Calculated values of the maximum zone-centre phonon frequency without LO shift and mean nearest-neighbour distance follow for 11 crystals of two elements. The method is optB88-vdW, and the program is VASP 6.6.1. The mean atomic mass is not a calculated result. It follows from the formula.

| crystal | structure | mean atomic mass (u) | max. phonon at Γ, no LO shift (cm⁻¹) | mean nearest-neighbour distance (Å) |
|---|---|---|---|---|
| K3Sb | Fm-3m | 59.8 | 119 | 3.6373 |
| TiRh | CsCl type | 75.4 | 175 | 2.6866 |
| ZnRh | CsCl type | 84.1 | 215 | 2.6152 |
| YMg | CsCl type | 56.6 | 221 | 3.2671 |
| TiFe | CsCl type | 51.9 | 238 | 2.5486 |
| NbMo | CsCl type | 94.4 | 248 | 2.7939 |
| GaAs | zinc blende | 72.3 | 252 | 2.4857 |
| Cu2Se | Pn-3m | 68.7 | 322 | 2.2671 |
| TiAl3 | Cu3Au type | 32.2 | 336 | 2.8110 |
| WS3 | ReO3 type | 70.0 | 354 | 2.3450 |
| SiO2 | I-42d | 20.0 | 1071 | 1.6271 |

The mean nearest-neighbour distance tends to fall as the maximum zone-centre phonon frequency without LO shift rises. An exception: TiAl3, with a higher maximum zone-centre phonon frequency without LO shift than TiFe (336 cm⁻¹ against 238 cm⁻¹), has a mean nearest-neighbour distance of 2.8110 Å, which is larger than the 2.5486 Å of TiFe. In the table, SiO2 has the highest maximum zone-centre phonon frequency without LO shift, at 1071 cm⁻¹, and K3Sb has the lowest maximum zone-centre phonon frequency without LO shift, at 119 cm⁻¹.